### Volume per atom, elastic constant C33, elastic constant C44 and transverse speed of sound of crystals of space group R3m that contain selenium

What the table holds is the volume per atom, elastic constant C33, elastic constant C44 and transverse speed of sound of 15 crystals of space group R3m that contain selenium, and every value comes from a Stillinger-Weber calculation run in LAMMPS.

```
crystal       volume per atom (Å³)  C33 (GPa)  C44 (GPa)  transverse speed of sound (km/s)
Hg2TeSe                       30.8         73      14.61                             1.401
Cd3Hg2Te3Se2                  31.4         78      17.95                             1.717
Hg5Te2Se2S                    29.6         78      15.52                             1.420
Cd5Te4Se                      32.7         78      19.69                             1.917
Cd4HgTe3Se2                   31.4         81      19.84                             1.860
Zn3Cd2Te4Se                   29.3         81      19.28                             1.951
ZnCd4Te3Se2                   30.3         89      22.39                             2.044
Cd5Te2Se2S                    29.5         92      24.46                             2.133
ZnCdSe2                       25.1         96      24.53                             2.325
Zn5Te4Se                      27.2         98      22.63                             2.084
Cd3Hg2Se3S2                   26.6        102      25.56                             2.097
Cd5Se4S                       27.1        105      30.58                             2.432
Cd5TeSeS3                     27.0        106      30.37                             2.470
Zn3CdSe3S                     23.2        120      31.49                             2.589
Zn7Se5S2                      21.9        122      28.22                             2.453
```

Nothing in the table has a transverse speed of sound above that of Zn3CdSe3S, 2.589 km/s, or below that of Hg2TeSe, 1.401 km/s. Most of the time, the crystal with the higher transverse speed of sound is also the one with the higher elastic constant C44.

Take Zn3Cd2Te4Se and Cd4HgTe3Se2, though. The transverse speed of sound of Zn3Cd2Te4Se is higher, 1.951 km/s to 1.860 km/s, but its elastic constant C44, at 19.28 GPa, is lower than the 19.84 GPa of Cd4HgTe3Se2. The 5 crystals that contain mercury have a mean transverse speed of sound of 1.699 km/s, and the rest a mean of 2.240 km/s.